# Change in volume per atom, distance to the site's neighbours, maximum gap near the Fermi level and substitution energy of point defects in crystals that contain oxygen

Calculations with PBE in Quantum ESPRESSO gave change in volume per atom, distance to the site's neighbours, maximum gap near the Fermi level and substitution energy for 8 point defects in crystals that contain oxygen, as tabulated below.

```
crystal   crystal structure                                                                defect  change in volume (%)  mean distance to neighbours (Å)  max. gap near the Fermi level (eV)  substitution energy (eV)
BaTiO3                  R3m  Rb-doped, −1.6% biaxial strain in the (0001) plane, cell of 35 atoms                  -0.1                           2.8878                                 2.5                     4.619
Ca2WMoO8                I-4                                            Zn-doped, cell of 24 atoms                  -1.9                           2.4850                                 3.2                     5.429
LaNbO4               I4_1/a                                            Zr-doped, cell of 24 atoms                  -7.4                           2.2716                                 3.3                     2.524
VAl3O6                   R3                                            Cd-doped, cell of 40 atoms                   1.7                           2.2584                                 1.8                     2.774
MgZnO2                 Ama2                                            In-doped, cell of 32 atoms                   2.7                           2.1185                                 1.6                     1.067
Zn3CdO4                 R3m                                            Li-doped, cell of 32 atoms                  -1.1                           2.0231                                 0.4                     0.464
SiPbO3     cubic perovskite                                             N-doped, cell of 40 atoms                   0.0                           1.8767                                 1.1                     4.378
Cu3AgO2                R-3m                                            Li-doped, cell of 24 atoms                  -2.9                           1.8253                                 0.8                    -2.395
```

Values of distance to the site's neighbours range from 1.8253 Å for Li-doped Cu3AgO2 to 2.8878 Å for Rb-doped BaTiO3. In most pairs of crystals, the one with the larger maximum gap near the Fermi level also has the larger distance to the site's neighbours. An exception: Zr-doped LaNbO4 has a maximum gap near the Fermi level of 3.3 eV against 2.5 eV for Rb-doped BaTiO3, so the larger value, but a distance to the site's neighbours of 2.2716 Å against 2.8878 Å, which is smaller.